## Values of electron affinity, band gap and ionisation energy calculated for sheets that contain sulfur

Calculated values of electron affinity, band gap and ionisation energy for 8 sheets that contain sulfur are collected in the table. All calculations used MS2 and were run in GPAW. Structural relaxation preceded these calculations and used PBE+D3(BJ).

```
crystal	form	electron affinity (eV)	band gap (eV)	ionisation energy (eV)
HfS2	3 layers	5.26	1.35	6.60
MoS2	turned 180°, S over S	4.32	1.56	5.88
PtS2	turned 180°, S over S	4.62	1.65	6.26
SnS2	parallel, S over Sn	5.27	1.74	7.02
WS2	single layer	3.87	1.97	5.84
Al2SeS	2 layers	4.05	2.05	6.10
InS	single layer	4.39	2.21	6.60
GaS	turned 180°, S over Ga	3.91	2.27	6.18
```

Ordered by ionisation energy, the crystals fall roughly into the same order of electron affinity. The trend does not hold for GaS relative to MoS2. The ionisation energy is higher for GaS (6.18 eV) than for MoS2 (5.88 eV), while the electron affinity is smaller for GaS (3.91 eV) than for MoS2 (4.32 eV). No crystal in the table exceeds SnS2 in ionisation energy, at 7.02 eV, and none falls below WS2, at 5.84 eV.